Computed gap between filled and empty levels, maximum atomic spin moment and maximum shift of a host atom for oxygen vacancies

Here are 9 oxygen vacancies, each with its gap between filled and empty levels, maximum atomic spin moment and maximum shift of a host atom as calculated using PBEsol in the unnamed code.

| crystal | crystal structure | defect | gap between filled and empty levels (eV) | max. spin moment of an atom (μB) | max. shift of a host atom (Å) |
|---|---|---|---|---|---|
| V2Mn2O7 | C2/m | O vacancy (3-fold site), cell of 32 atoms | 0.00 | 3.7 | 0.372 |
| Mn2O3 | Ia-3 | O vacancy, cell of 39 atoms | 0.00 | 3.6 | 0.236 |
| LaScFeBiO6 | R3 | O vacancy (4-fold site), cell of 29 atoms | 0.04 | 3.5 | 1.310 |
| ScFeO3 | R32 | O vacancy (next to 2 Fe), cell of 39 atoms | 0.13 | 3.4 | 0.153 |
| CaFeP2O7 | P-1 | O vacancy (site 7 of 7), cell of 43 atoms | 0.23 | 3.4 | 0.138 |
| MgCr2O4 | I4_1/amd | O vacancy, cell of 27 atoms | 0.83 | 2.3 | 0.132 |
| ZnNi3O4 | R-3m | O vacancy (next to 4 Ni and 2 Zn), cell of 31 atoms | 0.54 | 1.3 | 0.228 |
| Hf2TiVO8 | Pm | O vacancy (site 6 of 8), cell of 23 atoms | 0.20 | 0.7 | 0.188 |
| CeSO | P3m1 | O vacancy (site 2 of 3), cell of 35 atoms | 0.00 | 0.3 | 0.436 |

For maximum shift of a host atom, the O vacancy in LaScFeBiO6 sits at the upper end of the table with 1.310 Å and the O vacancy in MgCr2O4 at the lower end with 0.132 Å. On the whole, crystals with a larger maximum shift of a host atom have a smaller gap between filled and empty levels, though the rule is not strict. The trend is not without exceptions. The maximum shift of a host atom of the O vacancy in LaScFeBiO6 is larger than that of the O vacancy in V2Mn2O7, 1.310 Å compared with 0.372 Å, but the gap between filled and empty levels of the O vacancy in LaScFeBiO6 is larger: 0.04 eV against 0.00 eV.